For 19 crystals that contain sulfur we calculated the formation energies with r2SCAN+rVV10 in VASP, and the results are in the table below. The mean atomic mass is simply derived from the formula, so it does not depend on the calculations.

| crystal | structure | formation energy (eV/atom) | mean atomic mass (u) |
|---|---|---|---|
| HS | P4_12_12 | −0.144 | 17 |
| V2SiS2N2 | P-6m2 | −1.060 | 32 |
| LiNbS3 | P4mm | −1.002 | 39 |
| ZnS | zinc blende | −1.015 | 49 |
| NbS2 | R3m | −1.277 | 52 |
| GeS | rock salt | −0.231 | 52 |
| GeSnS2 | Pmc2_1 | −0.439 | 64 |
| Ni2Sb2Se3S3 | R3 | −0.230 | 69 |
| NbSnSe3S | P3m1 | −0.580 | 80 |
| Ti2WTe2Se2S2 | P3m1 | −0.839 | 84 |
| Ge2Sn2TeSe2S | Pm | −0.306 | 88 |
| NbWSe3S | Pmm2 | −0.876 | 91 |
| CdHgS2 | R3m | −0.368 | 94 |
| ReSeS | P-3m1 | −0.265 | 99 |
| ReMoTe2S2 | P3m1 | −0.347 | 100 |
| PdPt3S4 | Fmmm | −0.554 | 102 |
| In4GeTe6S | P-3m1 | −0.332 | 111 |
| Ta2WTe2Se2S2 | P3m1 | −0.645 | 114 |
| Pb4Te2SeS | Pm | −0.573 | 149 |

In terms of formation energy, NbS2 sits at the low end with −1.277 eV/atom and HS at the high end with −0.144 eV/atom. Sorting by formation energy does not bring the mean atomic mass into any recognisable order.

Crystals that contain niobium (4 of them) have a mean formation energy of −0.934 eV/atom, compared with −0.490 eV/atom for the others. Compare NbSnSe3S and Pb4Te2SeS. Their formation energies are close, −0.580 eV/atom and −0.573 eV/atom, while their mean atomic masses are clearly apart, 80 u and 149 u.